Computed density, volume per atom and minimum direct gap across crystals that contain silicon

Using VASP with r2SCANh, we calculated the density, volume per atom and minimum direct gap of 6 crystals that contain silicon. The results are tabulated here. No calculation enters the mean atomic mass, which is fixed by the formula.

| crystal | structure | density (g/cm³) | mean atomic mass (u) | volume per atom (Å³) | minimum direct gap (eV) |
|---|---|---|---|---|---|
| CdAu2SiTe4 | I-42m | 7.107 | 131 | 30.5 | 0.4 |
| LaSiO | R-3m | 5.041 | 61 | 20.1 | 1.3 |
| CdCu2SiTe4 | I-42m | 5.788 | 97 | 27.9 | 1.3 |
| LuSiO | R-3m | 7.439 | 73 | 16.3 | 1.7 |
| Li2CdSiTe4 | I-42m | 4.542 | 83 | 30.4 | 2.2 |
| CaSiO3 | cubic perovskite | 4.252 | 23 | 9.1 | 6.9 |

In general, volume per atom and mean atomic mass rise together in this set. Compared with LuSiO, LaSiO has a larger volume per atom (20.1 Å³ versus 16.3 Å³) and yet a lower mean atomic mass (61 u versus 73 u). With a volume per atom of 30.5 Å³, CdAu2SiTe4 is close to Li2CdSiTe4 (30.4 Å³). Their mean atomic masses, however, are 131 u and 83 u. A mean volume per atom of 29.6 Å³ is found for the 3 crystals that contain cadmium. The remaining crystals average 15.2 Å³.